**Computed heat capacity at 300 K, elastic constant C13 and elastic constant C11 of crystals that contain antimony**

Calculations with r2SCAN, run in VASP, gave the heat capacity at 300 K, elastic constant C13 and elastic constant C11 of 8 crystals that contain antimony, which are listed in the table.

```
crystal    structure  isobaric heat capacity at 300 K (J/(K·mol of atoms))  C13 (GPa)  C11 (GPa)
GaSb        wurtzite                                                 23.86         21        102
Al2SbAs          R3m                                                 22.47         32        119
BeSnSb2        I-42d                                                 22.49         34         86
AlIn4Sb5       I-4m2                                                 23.96         35         83
B2SbAs           R3m                                                 18.10         36        267
In4SbAs2P      P-42m                                                 23.69         42         78
Ga4SbAs2P      P-42m                                                 23.15         49        115
Al4SbAs2P      P-42m                                                 21.91         53        112
```

The highest heat capacity at 300 K in the table was found for AlIn4Sb5 (23.96 J/(K·mol of atoms)), the lowest heat capacity at 300 K for B2SbAs (18.10 J/(K·mol of atoms)). A higher elastic constant C11 tended to go with a lower heat capacity at 300 K in this set. The tendency did not hold for GaSb and BeSnSb2. Although the elastic constant C11 of GaSb was higher (102 GPa, compared with 86 GPa), its heat capacity at 300 K came out higher (23.86 J/(K·mol of atoms), compared with 22.49 J/(K·mol of atoms)). Along the series Al4SbAs2P 21.91 J/(K·mol of atoms), Ga4SbAs2P 23.15 J/(K·mol of atoms), In4SbAs2P 23.69 J/(K·mol of atoms), in which one element moved down its group while the rest stayed the same, every step raised the heat capacity at 300 K.

We did not determine whether every crystal in the list can be made. Some of them exist only on paper, and calculations of this kind do not decide the question.